These 6 crystals that contain indium are listed with their transverse speed of sound, Poisson's ratio and maximum zone-centre phonon frequency without LO shift, which we calculated with PBE+D3 in CP2K. Calculations of this kind cannot show whether each of these crystals can be made, and some of them exist only on paper.

```
crystal            transverse speed of sound (km/s)  Poisson's ratio  max. phonon at Γ, no LO shift (cm⁻¹)
In2Ag4SnSb (Pmm2)                               1.1             0.42                                 154.5
Sr2Zn4InTl (R-3m)                               1.5             0.32                                 151.3
AlInCu2Te4 (I-4)                                1.9             0.33                                 299.7
AlInBiAs (Pmm2)                                 2.0             0.29                                 308.9
ZnIn2S4 (I-4)                                   2.2             0.28                                 326.6
In2BP3 (I-4m2)                                  3.0             0.29                                 603.8
```

The highest Poisson's ratio belongs to In2Ag4SnSb, at 0.42, and the lowest Poisson's ratio to ZnIn2S4, at 0.28. A higher Poisson's ratio usually comes with a lower transverse speed of sound here, with some exceptions. The trend fails for AlInCu2Te4 and Sr2Zn4InTl. AlInCu2Te4 leads in Poisson's ratio, 0.33 to 0.32, and yet its transverse speed of sound of 1.9 km/s is higher than the 1.5 km/s of Sr2Zn4InTl.